# Elastic constant C11 and formation energy of crystals that contain phosphorus

Here we have 8 crystals that contain phosphorus, and for each one the elastic constant C11 and formation energy were calculated with PET-OMAD-S, using UPET 0.3.1.

| crystal | C11 (GPa) | formation energy (eV/atom) |
|---|---|---|
| ZnAlPS (R3m) | 138 | -0.71 |
| Sc2Zn2P2C (P-6m2) | 157 | -0.53 |
| Al4Ga2P5N (P3m1) | 136 | -0.45 |
| Ru2P (antifluorite) | 447 | -0.37 |
| PdPtSbP (P3m1) | 149 | -0.31 |
| Ga4Sb2AsP (R3m) | 101 | -0.19 |
| In6Sb5P (P-3m1) | 81 | 0.01 |
| In2SbP3 (P-6m2) | 95 | 0.11 |

Ru2P comes out with the highest elastic constant C11 in the table, 447 GPa, while In6Sb5P has the lowest, 81 GPa. If you sort by formation energy, the elastic constants C11 tend to drop as you go, so a higher formation energy mostly goes with a lower elastic constant C11.

An exception is Ru2P: its formation energy is higher than that of ZnAlPS (-0.37 eV/atom against -0.71 eV/atom), yet its elastic constant C11 is higher (447 GPa against 138 GPa). Of the crystals here, 4 contain antimony. Their mean elastic constant C11 is 106 GPa, against 220 GPa for the others.